## Calculated elastic constant C13 and lattice parameter a of crystals of space group P6_3/mmc that contain lead

Using MACE 0.3.16 with MACE-MPA-0, the elastic constant C13 and lattice parameter a were calculated for 9 crystals of space group P6_3/mmc that contain lead, and the table below gives the values.

| crystal | C13 (GPa) | a (Å) |
|---|---|---|
| LiSnPb | 9 | 5.36 |
| InSiPb | 33 | 5.25 |
| LaTiPb | 31 | 5.15 |
| LiSiPb | 10 | 4.97 |
| Li2MgPb | 5 | 4.93 |
| Li9Pb4 | 7 | 4.82 |
| SrSnPb | 25 | 4.79 |
| PbBiO2 | 53 | 3.61 |
| InPb2N | 22 | 3.52 |

Comparing elastic constant C13 with lattice parameter a across the table reveals no clear pattern. PbBiO2 has the highest elastic constant C13 in the table, 53 GPa, and Li2MgPb the lowest elastic constant C13, 5 GPa.